The net spin moment per atom and degree of spin polarisation near the Fermi level given below for 8 crystals of two elements were obtained from PBE calculations performed with SIESTA. The mean atomic mass listed in the table is not a calculated quantity but follows directly from the chemical formula.

```
crystal,structure,net moment per atom (μB),mean atomic mass (u),degree of spin polarisation (%)
FeSe,wurtzite,1.854,67.4,78.57
CoAg,WC type,0.877,83.4,72.74
Fe4Co3,R3,2.181,57.2,64.47
FeCo2,I4/mmm,1.950,57.9,57.83
Co3N,P6_322,0.759,47.7,56.41
FeCu3,P4/mmm,0.677,61.6,52.08
AlCo3,P-6m2,1.035,50.9,40.08
Fe3C2,I4/mmm,0.900,38.3,39.75
```

FeSe shows the highest degree of spin polarisation near the Fermi level of all entries, 78.57 %. At the other end of the range lies Fe3C2, with 39.75 %. The mean atomic mass and the degree of spin polarisation near the Fermi level are positively correlated in this set, in that a higher mean atomic mass usually goes together with a higher degree of spin polarisation near the Fermi level. FeCu3 and Fe4Co3 provide a counterexample. The mean atomic mass of FeCu3 is higher (61.6 u against 57.2 u), but the degree of spin polarisation near the Fermi level of FeCu3 is lower (52.08 % against 64.47 %).